**Computed outward shift of the neighbours, defect formation energy and maximum shift of a host atom across point defects in crystals that contain silicon**

Here are 9 point defects in crystals that contain silicon, with their outward shift of the neighbours, defect formation energy and maximum shift of a host atom as calculated with PET-MAD-S 1.6 using UPET 0.3.1.

<table>
<tr><th>crystal</th><th>crystal structure</th><th>defect</th><th>mean outward shift of neighbours (Å)</th><th>defect formation energy (eV)</th><th>max. shift of a host atom (Å)</th></tr>
<tr><td>BeSiN2</td><td>I-42d</td><td>Si vacancy, cell of 31 atoms</td><td>0.638</td><td>9.655</td><td>0.668</td></tr>
<tr><td>SiC</td><td>P6_3mc</td><td>Si-on-C antisite (site 1 of 2), cell of 32 atoms</td><td>0.229</td><td>5.772</td><td>0.275</td></tr>
<tr><td>WSiGe</td><td>I4mm</td><td>W vacancy, −1% biaxial strain in the (001) plane, cell of 26 atoms</td><td>-0.011</td><td>2.492</td><td>0.142</td></tr>
<tr><td>Si4Ge3Sn3</td><td>R3m</td><td>Si vacancy (next to 3 Ge and 1 Sn), cell of 29 atoms</td><td>-0.294</td><td>2.163</td><td>0.838</td></tr>
<tr><td>Ta3NbSi4C8</td><td>P3m1</td><td>C vacancy (site 1 of 8), cell of 47 atoms</td><td>-0.170</td><td>1.258</td><td>0.188</td></tr>
<tr><td>SiGe2C</td><td>Cm</td><td>C vacancy (site 1 of 2), cell of 31 atoms</td><td>-0.117</td><td>1.035</td><td>0.239</td></tr>
<tr><td>Si2GeSnC4</td><td>Pm</td><td>C vacancy (next to 1 Ge, 1 Si and 2 Sn), cell of 31 atoms</td><td>-0.032</td><td>0.637</td><td>0.238</td></tr>
<tr><td>Ti3Co3Si2Ge</td><td>P-62m</td><td>Ge-on-Si antisite, cell of 27 atoms</td><td>0.041</td><td>0.504</td><td>0.065</td></tr>
<tr><td>ZrTi3Si8</td><td>Amm2</td><td>Zr-on-Ti antisite (site 1 of 2), cell of 36 atoms</td><td>0.051</td><td>-0.240</td><td>0.080</td></tr>
</table>

The Si vacancy in BeSiN2 tops the list for defect formation energy with 9.655 eV, while the Zr-on-Ti antisite in ZrTi3Si8 comes last with -0.240 eV. Where the defect formation energy is higher, the maximum shift of a host atom is mostly larger too.

The tendency has exceptions, among them the W vacancy in WSiGe and the C vacancy in SiGe2C. Although the defect formation energy of the W vacancy in WSiGe is higher, at 2.492 eV against 1.035 eV, its maximum shift of a host atom is smaller: 0.142 Å against 0.239 Å. Also at odds with the tendency are the Si-on-C antisite in SiC and the Si vacancy in Si4Ge3Sn3. Of the two, the Si-on-C antisite in SiC has the higher defect formation energy, at 5.772 eV against 2.163 eV for the Si vacancy in Si4Ge3Sn3, and yet its maximum shift of a host atom of 0.275 Å is smaller than the 0.838 Å of the Si vacancy in Si4Ge3Sn3. For defect formation energy, the 5 crystals that contain germanium average 1.366 eV, against 4.111 eV for the others. In these figures, the defects carry no charge, and atoms are exchanged with the pure elements.